Crystals that contain oxygen: formation energy and band gap

The following table gives calculated formation energy and band gap for 14 crystals that contain oxygen. The calculations used PBEsol and were carried out with GPAW 26.7.0. Mean atomic masses are derived from the formulas and do not depend on the calculations.

```json
[
  {"crystal": "ZrHf3O8", "structure": "C2/c", "formation energy (eV/atom)": -3.522, "mean atomic mass (u)": 62.89, "band gap (eV)": 4.31},
  {"crystal": "Ba2LaPO6", "structure": "Fm-3m", "formation energy (eV/atom)": -2.811, "mean atomic mass (u)": 54.05, "band gap (eV)": 4.16},
  {"crystal": "BaHfAl2O6", "structure": "Imm2", "formation energy (eV/atom)": -2.995, "mean atomic mass (u)": 46.58, "band gap (eV)": 3.79},
  {"crystal": "LaYAg2W4O16", "structure": "C2", "formation energy (eV/atom)": -2.289, "mean atomic mass (u)": 59.79, "band gap (eV)": 2.75},
  {"crystal": "HfPbO3", "structure": "Pnma", "formation energy (eV/atom)": -2.562, "mean atomic mass (u)": 86.74, "band gap (eV)": 2.58},
  {"crystal": "HfTiO4", "structure": "Pmmn", "formation energy (eV/atom)": -3.212, "mean atomic mass (u)": 48.39, "band gap (eV)": 2.27},
  {"crystal": "Mg2CdWO6", "structure": "Imm2", "formation energy (eV/atom)": -2.016, "mean atomic mass (u)": 44.09, "band gap (eV)": 1.78},
  {"crystal": "TaIn2SbO8", "structure": "Cm", "formation energy (eV/atom)": -1.839, "mean atomic mass (u)": 55.03, "band gap (eV)": 1.47},
  {"crystal": "W3TeO12", "structure": "Amm2", "formation energy (eV/atom)": -1.856, "mean atomic mass (u)": 54.44, "band gap (eV)": 1.34},
  {"crystal": "AlInAg2O4", "structure": "P-31m", "formation energy (eV/atom)": -1.502, "mean atomic mass (u)": 52.69, "band gap (eV)": 0.90},
  {"crystal": "ZrWO4", "structure": "P4/mmm", "formation energy (eV/atom)": -2.482, "mean atomic mass (u)": 56.51, "band gap (eV)": 0.00},
  {"crystal": "ZnCu3O4", "structure": "Pmmm", "formation energy (eV/atom)": -0.647, "mean atomic mass (u)": 40.00, "band gap (eV)": 0.00},
  {"crystal": "Pb6O", "structure": "P-31c", "formation energy (eV/atom)": -0.190, "mean atomic mass (u)": 179.89, "band gap (eV)": 0.00},
  {"crystal": "SrMgMn2O5", "structure": "Pmmm", "formation energy (eV/atom)": -1.954, "mean atomic mass (u)": 33.53, "band gap (eV)": 0.00}
]
```

Of the crystals listed, Pb6O has the highest formation energy (-0.190 eV/atom) and ZrHf3O8 the lowest (-3.522 eV/atom). Crystals with a larger band gap tend to have a lower formation energy, although the relation is not strict. One case that departs from this is TaIn2SbO8, whose band gap of 1.47 eV exceeds the 0.00 eV of ZrWO4, while its formation energy of -1.839 eV/atom is higher than the -2.482 eV/atom of ZrWO4. A further exception concerns AlInAg2O4 and SrMgMn2O5. AlInAg2O4 has the larger band gap (0.90 eV against 0.00 eV), yet its formation energy is higher (-1.502 eV/atom against -1.954 eV/atom). The 4 crystals that contain hafnium have a mean formation energy of -3.073 eV/atom, compared with -1.759 eV/atom for the others.